Crystals that contain oxygen and their refractive index and band gap

For each of 7 crystals that contain oxygen, the refractive index and band gap were calculated using LDA as implemented in VASP, and the results are collected in the following table.

| crystal | structure | long-wavelength refractive index | band gap (eV) |
|---|---|---|---|
| SrTi2PbO6 | Fm-3m | 2.74 | 1.9 |
| MgTiO3 | I4/mcm | 2.53 | 2.1 |
| LaScO3 | P3m1 | 2.26 | 3.5 |
| LaLuO3 | P3m1 | 2.15 | 4.1 |
| HfGeO4 | I-4m2 | 2.05 | 3.2 |
| Li2O | antifluorite | 1.71 | 4.9 |
| BPO4 | P3_121 | 1.69 | 7.2 |

BPO4 shows the largest band gap of all entries, 7.2 eV. At the other end of the range lies SrTi2PbO6, with 1.9 eV. On the whole, the refractive index tends to be lower where the band gap is larger. LaScO3 and HfGeO4 depart from this trend: LaScO3 has the larger band gap (3.5 eV against 3.2 eV), yet its refractive index is higher (2.26 against 2.05).